Calculated band gaps for crystals that contain cadmium

Below are band gaps of 14 crystals that contain cadmium. We calculated them with GPAW 26.7.0 at the r2SCAN+D3(BJ) level. Mean atomic masses were not calculated. They were taken from the formulas.

```
crystal       structure  mean atomic mass (u)  band gap (eV)
MgCd2Cl6          P-31m                 51.31           4.43
CdI2           P4_2/nmc                122.07           2.61
CdPSe3              R-3                 76.06           1.65
MgCd2Se3           P3m1                 81.01           1.56
CdSe4S           Pmn2_1                 76.73           0.85
CdCu2SiTe4        I-42m                 97.25           0.78
ZnCd2Te2S          P3m1                 96.24           0.35
CdHgTeSe           Pmm2                129.89           0.19
Cd2FeClO3        P4/nmm                 52.02           0.00
CdSiN2            P-6m2                 42.13           0.00
CdSn5O6            P4mm                 66.83           0.00
SrCd          CsCl type                100.02           0.00
CdSe            WC type                 95.69           0.00
CaCdCu2Sn4O8       I4mm                 55.15           0.00
```

MgCd2Cl6 has a mean atomic mass of 51.31 u and Cd2FeClO3 one of 52.02 u. Their band gap values, 4.43 eV and 0.00 eV, lie well apart. The table shows no clear link between mean atomic mass and band gap.